Below are 9 point defects in crystals that contain iridium with their density of states near the Fermi level, distance to the site's neighbours and change in volume per atom. I computed every value in the unnamed plane-wave code at the PBEsol level.

\begin{tabular}{lrrrrr}
\hline
crystal & crystal structure & defect & DOS within 0.4 eV of the Fermi level (states/eV per atom) & mean distance to neighbours (Å) & change in volume (\%) \\
\hline
ThIr2 & cubic Laves & Ta-doped, cell of 24 atoms & 0.879 & 3.1044 & -1.460 \\
Al6Cu3IrRu4 & Amm2 & 16.7\% Sn & 0.534 & 2.7340 & 5.826 \\
TiIr3 & Cu3Au type & Ta-doped, cell of 32 atoms & 0.681 & 2.7267 & 0.526 \\
Ir3W & P6\_3/mmc & Ni-doped, cell of 24 atoms & 0.590 & 2.7008 & -0.835 \\
Al3Ir & P6\_3/mmc & 12.5\% Pt & 0.248 & 2.6907 & 0.314 \\
IrSn2 & fluorite & 6.25\% Ge & 0.451 & 2.6763 & -1.119 \\
ScIrAs & P-62m & 16.7\% S & 0.425 & 2.5875 & -0.349 \\
ThIrSi3 & I4mm & 3.7\% Ga, −2\% biaxial strain in the (001) plane & 0.395 & 2.5556 & 0.282 \\
IrO2 & rutile & 6.25\% Se & 0.463 & 2.0216 & 0.623 \\
\hline
\end{tabular}

The density of states near the Fermi level ranges from 0.248 states/eV per atom for Al3Ir with 12.5% Pt up to 0.879 states/eV per atom for Ta-doped ThIr2. I see a tendency for crystals with a higher density of states near the Fermi level to have a larger distance to the site's neighbours too, with some exceptions. This does not hold for IrO2 with 6.25% Se and Al3Ir with 12.5% Pt: IrO2 with 6.25% Se has the higher density of states near the Fermi level of the two, 0.463 states/eV per atom against 0.248 states/eV per atom, and still the smaller distance to the site's neighbours, 2.0216 Å against 2.6907 Å.